# Calculated outward shift of the neighbours, maximum shift of a host atom and gap between filled and empty levels of point defects in crystals that contain yttrium

This table holds calculated outward shift of the neighbours, maximum shift of a host atom and gap between filled and empty levels for 8 point defects in crystals that contain yttrium. The method was PBE, run in CP2K.

<table>
<tr><th>crystal</th><th>crystal structure</th><th>defect</th><th>mean outward shift of neighbours (Å)</th><th>max. shift of a host atom (Å)</th><th>gap between filled and empty levels (eV)</th></tr>
<tr><td>YAuO2</td><td>P6_3/mmc</td><td>O vacancy, −1.5% biaxial strain in the (0001) plane, cell of 31 atoms</td><td>-0.188</td><td>0.85</td><td>2.53</td></tr>
<tr><td>LaY2ScO6</td><td>R3</td><td>Sc-on-Y antisite (site 2 of 2), cell of 40 atoms</td><td>-0.097</td><td>0.13</td><td>4.25</td></tr>
<tr><td>YHSe</td><td>P-6m2</td><td>Se vacancy, cell of 23 atoms</td><td>-0.043</td><td>0.10</td><td>0.63</td></tr>
<tr><td>Y2Ti2O7</td><td>Fd-3m</td><td>O vacancy (next to 4 Y), cell of 43 atoms</td><td>-0.012</td><td>0.07</td><td>0.25</td></tr>
<tr><td>La2LuYO6</td><td>P3m1</td><td>O vacancy (next to 3 La and 1 Y), cell of 29 atoms</td><td>-0.004</td><td>0.10</td><td>0.75</td></tr>
<tr><td>LiYS2</td><td>R-3m</td><td>S vacancy, cell of 27 atoms</td><td>0.039</td><td>0.11</td><td>0.03</td></tr>
<tr><td>YPtBi</td><td>half-Heusler</td><td>Y vacancy, cell of 23 atoms</td><td>0.080</td><td>0.10</td><td>0.00</td></tr>
<tr><td>YAuSn</td><td>half-Heusler</td><td>Sn-on-Au antisite, cell of 24 atoms</td><td>0.122</td><td>0.14</td><td>0.00</td></tr>
</table>

The maximum shift of a host atom and the gap between filled and empty levels are not clearly related here. For the O vacancy in YAuO2, the maximum shift of a host atom is 0.85 Å. No other crystal here reaches that. At the other end stands the O vacancy in Y2Ti2O7, with 0.07 Å.